Table of mean nearest-neighbour distance and density for crystals of three elements

This table covers 13 crystals of three elements. For each, it gives the mean nearest-neighbour distance and density. We calculated them with PBE in the unnamed code.

| crystal | structure | mean nearest-neighbour distance (Å) | density (g/cm³) |
|---|---|---|---|
| YHO | Fddd | 2.232 | 4.120 |
| Ta4BC | I422 | 2.448 | 15.435 |
| CuScO2 | P-6m2 | 2.120 | 4.671 |
| MoSnS4 | Imma | 2.449 | 4.073 |
| ZrWO5 | C2 | 1.890 | 5.721 |
| SiGe6C | P3m1 | 2.289 | 4.828 |
| ZrTiSe4 | P4/nbm | 2.539 | 5.435 |
| HfNi4As2 | P4_2/mnm | 2.415 | 9.964 |
| SiGePb | Cm | 2.527 | 6.059 |
| NbVO4 | Pmma | 1.886 | 3.211 |
| Sc2AlCu | P4/mmm | 2.891 | 4.026 |
| TaNbP2 | Imm2 | 2.538 | 8.741 |
| Ga5Sb2As3 | R3m | 2.526 | 5.173 |

We find no clear link between the mean nearest-neighbour distance and the density here.